**Calculated transverse speed of sound, density, mean nearest-neighbour distance and band gap of crystals that contain tin**

This table covers 15 crystals that contain tin. The transverse speed of sound, density, mean nearest-neighbour distance and band gap shown for each were calculated with PBE, with GPAW as the code.

```
crystal             transverse speed of sound (km/s)  density (g/cm³)  mean nearest-neighbour distance (Å)  band gap (eV)
Si3Sn (P3m1)                                     3.5             3.52                                 2.44            0.0
SnPb2SeS2 (P3m1)                                 1.5             6.86                                 2.97            0.2
Si7Sn (P-4m2)                                    4.3             2.95                                 2.41            0.3
CaSnTe2 (P4/mmm)                                 2.1             5.22                                 3.20            0.3
SrSn2PbO6 (Fm-3m)                                3.4             7.52                                 2.22            1.2
Si3Ge2Sn (Imm2)                                  3.4             4.04                                 2.46            0.2
Si2Sn (Imm2)                                     3.4             3.85                                 2.46            0.3
Cs2SnBr6 (Fm-3m)                                 1.0             4.03                                 2.95            1.5
K2Sn2SbP (P3m1)                                  2.0             3.83                                 3.01            0.2
Pt3Sn (Cu3Au type)                               1.9            17.49                                 2.87            0.0
SnO (rock salt)                                  1.9             6.70                                 2.56            0.0
GeSnTeS (Cm)                                     1.9             5.40                                 2.68            0.4
GeSnS2 (Cm)                                      2.2             4.58                                 2.61            0.3
TiGe2SnO6 (R3m)                                  2.7             5.10                                 1.96            1.4
Si4GeSn (I-4m2)                                  3.7             3.61                                 2.44            0.3
```

The transverse speed of sound and the mean nearest-neighbour distance mostly move in opposite directions here. A crystal with a higher transverse speed of sound usually has a smaller mean nearest-neighbour distance. For Si3Sn against TiGe2SnO6 it works the other way: the higher transverse speed of sound belongs to Si3Sn (3.5 km/s against 2.7 km/s), but the mean nearest-neighbour distance of Si3Sn is larger (2.44 Å against 1.96 Å). If we take only the 5 crystals that contain silicon, the mean transverse speed of sound is 3.7 km/s. For the rest it is 2.1 km/s.